# Density, volume per atom and formation energy of crystals that contain hafnium

For 9 crystals that contain hafnium, the density, volume per atom and formation energy were calculated with PBE using CP2K 2026.2, and the results are collected below. Unlike the other columns, the mean atomic mass is not computed but simply read off from the formula.

```
crystal     structure  density (g/cm³)  mean atomic mass (u)  volume per atom (Å³)  formation energy (eV/atom)
HfAl2PbO6        Imm2            8.155                  53.6                  10.9                     -2.6164
CaHf2ZnO6      P4/mmm            6.871                  55.8                  13.5                     -2.7064
Zr4HfTa2N7       C2/m           10.219                  71.7                  11.6                     -1.6001
HfCo6Ge6       P6/mmm            9.249                  74.5                  13.4                     -0.2202
ZrHfSe2S2          P1            4.184                  82.0                  32.5                     -1.1952
Hf4Co7Ge6       Im-3m           10.732                  91.9                  14.2                     -0.5196
HfTiGe2        P2_1/m            8.839                  92.9                  17.5                     -0.5952
Hf4AlN3      P6_3/mmc           11.940                  97.9                  13.6                     -1.5418
HfTa3C2      P6_3/mmc           14.355                 124.2                  14.4                     -0.5530
```

As a rule, the volume per atom and the mean atomic mass go up together here, though not in every case. ZrHfSe2S2 and Hf4AlN3 go against this: ZrHfSe2S2 has a volume per atom of 32.5 Å³ and Hf4AlN3 one of 13.6 Å³, but the mean atomic mass is 82.0 u for ZrHfSe2S2 and 97.9 u for Hf4AlN3, so that of ZrHfSe2S2 is lower. CaHf2ZnO6 and Hf4AlN3 have nearly the same volume per atom (13.5 Å³ and 13.6 Å³) but clearly different mean atomic masses (55.8 u and 97.9 u).